Listed here are 16 crystals that contain ruthenium together with their mean nearest-neighbour distance, density and Fermi velocity. The values were computed with LDA in GPAW.

| crystal | mean nearest-neighbour distance (Å) | density (g/cm³) | mean Fermi velocity (×10⁵ m/s) |
|---|---|---|---|
| AlCoRu (half-Heusler) | 2.426 | 7.06 | 2.1 |
| TiRuSb (half-Heusler) | 2.612 | 8.19 | 2.4 |
| ZrRuSb (half-Heusler) | 2.692 | 8.68 | 2.8 |
| CoNiRu2 (P-6m2) | 2.488 | 11.41 | 3.3 |
| Ru2AsS (Pmm2) | 2.373 | 8.79 | 3.7 |
| RuMoSi (half-Heusler) | 2.475 | 8.01 | 3.8 |
| CuRu (WC type) | 2.584 | 11.11 | 3.9 |
| NbCoIrRu (Pmmm) | 2.640 | 13.97 | 4.2 |
| PtRu (CsCl type) | 2.642 | 17.32 | 4.2 |
| TaRu (Cmmm) | 2.673 | 15.46 | 4.6 |
| CoIrRuW (Pmmm) | 2.614 | 17.22 | 4.9 |
| LuRu (CsCl type) | 2.816 | 13.33 | 4.9 |
| AlGaNiRu (P4mm) | 2.510 | 8.66 | 5.4 |
| RuW3 (Cu3Au type) | 2.762 | 18.18 | 6.1 |
| RuW (P4/mmm) | 2.706 | 16.63 | 6.3 |
| RuMo (P4/mmm) | 2.698 | 11.67 | 6.4 |

Of all entries, LuRu has the largest mean nearest-neighbour distance (2.816 Å) and Ru2AsS the smallest (2.373 Å). As a tendency, the crystals whose density is higher also show a larger mean nearest-neighbour distance. Compared with LuRu, PtRu has a higher density, 17.32 g/cm³ against 13.33 g/cm³. Its mean nearest-neighbour distance, however, is smaller: 2.642 Å against 2.816 Å. Volumes from LDA tend to fall slightly below measured values, which makes the densities slightly high. Whether each of these crystals can actually be prepared is not established by such calculations. Some are known only as computed structures.